The table contains 8 films that contain nickel together with their work function, density of states near the Fermi level and net spin moment per atom, which were calculated with PBE in CP2K. The crystal structures used here had been relaxed beforehand with PBEsol.

| crystal | crystal structure | film | work function (eV) | DOS within 0.2 eV of the Fermi level (states/eV per atom) | net moment per atom (μB) |
|---|---|---|---|---|---|
| FeNi3Pt(100) | – | 7 Å, Pt at the surface | 5.2 | 1.1 | 1.037 |
| MnGa2Ni4Re(100) | – | 8 Å, Re at the surface | 4.9 | 1.0 | 0.633 |
| NiCu(110) | P4/mmm | 3.5 Å | 4.9 | 1.2 | 0.325 |
| NiPd(110) | P4/mmm | 3.8 Å | 4.8 | 1.6 | 0.590 |
| Fe3Ni2(001) | Immm | 6.6 Å | 4.5 | 0.9 | 1.959 |
| CoNiCu(11-20) | P3m1 | 6.2 Å | 4.5 | 1.0 | 0.827 |
| AlCo2Ni(100) | I4/mmm | 3.5 Å | 4.5 | 0.8 | 0.896 |
| VNi4Si2Ge(100) | – | 9 Å, V at the surface | 4.2 | 0.6 | 0.259 |

The net spin moment per atom ranged from 0.259 μB for VNi4Si2Ge(100) to 1.959 μB for Fe3Ni2(001). No clear relation between net spin moment per atom and work function could be seen in this table.